For 8 crystals that contain vanadium, the net spin moment per atom, formation energy and volume per atom were calculated with PBE+U, using VASP, and the results are collected in the table.

| crystal | net moment per atom (μB) | formation energy (eV/atom) | volume per atom (Å³) |
|---|---|---|---|
| RbNaVF6 (Imma) | 0.00 | -3.064 | 16.6 |
| V2Ni2O3F9 (C2) | 0.31 | -2.349 | 13.8 |
| V4BiO10 (C2/m) | 0.20 | -2.273 | 12.8 |
| V3Ge2O8 (P2_1/c) | 0.54 | -2.268 | 12.1 |
| VInO4 (Cmcm) | 0.00 | -2.220 | 14.3 |
| VZn4GaO7 (C2/c) | 0.15 | -2.002 | 11.8 |
| K3VO3 (P2_13) | 0.00 | -1.883 | 22.9 |
| VAgS2O8 (C2/m) | 0.17 | -1.853 | 14.2 |

The net spin moment per atom and the volume per atom move mostly in opposite directions: a larger net spin moment per atom usually goes with a smaller volume per atom. Compare V2Ni2O3F9 with VZn4GaO7: although V2Ni2O3F9 has the larger net spin moment per atom, 0.31 μB as opposed to 0.15 μB, its volume per atom (13.8 Å³) is larger than that of VZn4GaO7 (11.8 Å³).